This section reports the bulk moduli of 6 crystals that contain vanadium. The values were calculated with the unnamed plane-wave code, using LDA. No calculation is involved in the mean atomic mass, which is determined by the formula.

| crystal | structure | mean atomic mass (u) | bulk modulus (GPa) |
|---|---|---|---|
| Al3V | Pm-3m | 33 | 130 |
| BiVO4 | I4_1/a | 54 | 149 |
| VAl | Cmmm | 39 | 163 |
| SrVO3 | cubic perovskite | 37 | 218 |
| VCo3 | Pm-3m | 57 | 302 |
| VIr3 | P6_3/mmc | 157 | 373 |

- The mean atomic masses roughly follow the bulk moduli, with the higher mean atomic masses found mostly among the crystals of higher bulk modulus.
- A counterexample is SrVO3, whose bulk modulus (218 GPa) is higher than that of BiVO4 (149 GPa) but whose mean atomic mass (37 u) is lower than the value for BiVO4 (54 u).
- The bulk moduli range from 130 GPa for Al3V to 373 GPa for VIr3.